# Densities of states near the Fermi level of crystals of four elements

We calculated the densities of states near the Fermi level of 15 crystals of four elements. The method was LDA. The calculations ran in GPAW 26.7.0. The structures used here come from an earlier relaxation with r2SCAN+D3(BJ). The column with the mean atomic mass needs no calculation. The formula determines it.

```
crystal            mean atomic mass (u)  DOS within 0.2 eV of the Fermi level (states/eV per atom)
TaNbSeS3 (P3m1)                      75                                                      0.864
TiTaSnS6 (R3)                        60                                                      0.201
VWMoS6 (Cm)                          58                                                      0.368
InB2SbN2 (P3m1)                      48                                                      0.127
Sn2TeSe2S (Pm)                       93                                                      0.128
TaWMoS6 (Cm)                         73                                                      0.305
NbAlAs2I2 (P2/m)                     87                                                      0.631
Hf2SnTeS5 (P3m1)                     85                                                      0.142
TaReTe2S2 (P-6m2)                   114                                                      0.704
TiSn2Se3S3 (P3m1)                    69                                                      0.103
TiWSe2S2 (P3m1)                      76                                                      0.269
Hf2TeSeS2 (Pm)                      105                                                      0.106
HfTaTe2S2 (P2/m)                    113                                                      0.477
HfSnTe2Se2 (Pm)                     118                                                      0.245
HfWSe2S2 (P3m1)                      97                                                      0.169
```

There is no clear link between the mean atomic mass and the density of states near the Fermi level in this set.